We have now calculated the work function and density of states near the Fermi level for 6 films that contain scandium, using r2SCAN in GPAW, and the results are collected in the table. Before these calculations, we relaxed all structures with PBEsol.

| crystal | crystal structure | film | work function (eV) | DOS within 0.2 eV of the Fermi level (states/eV per atom) |
|---|---|---|---|---|
| Sc2Sb(101) | – | 7 Å, Sc at the surface | 2.500 | 1.1 |
| ScS(001) | rock salt | 10.3 Å | 2.664 | 0.6 |
| Y4Sc2C3(10-11) | – | 9 Å, Sc at the surface | 2.887 | 0.9 |
| ScB2(11-20) | – | 11 Å, Sc at the surface | 3.768 | 0.3 |
| ScCuSb(101) | – | 7 Å, Cu at the surface | 4.304 | 0.3 |
| ScP(110) | rock salt | 9.3 Å | 4.370 | 0.3 |

As a rough rule here, the higher the density of states near the Fermi level, the smaller the work function. A case that breaks the pattern is Y4Sc2C3(10-11) next to ScS(001). Its density of states near the Fermi level is higher, 0.9 states/eV per atom compared with 0.6 states/eV per atom, and still its work function is larger, 2.887 eV compared with 2.664 eV.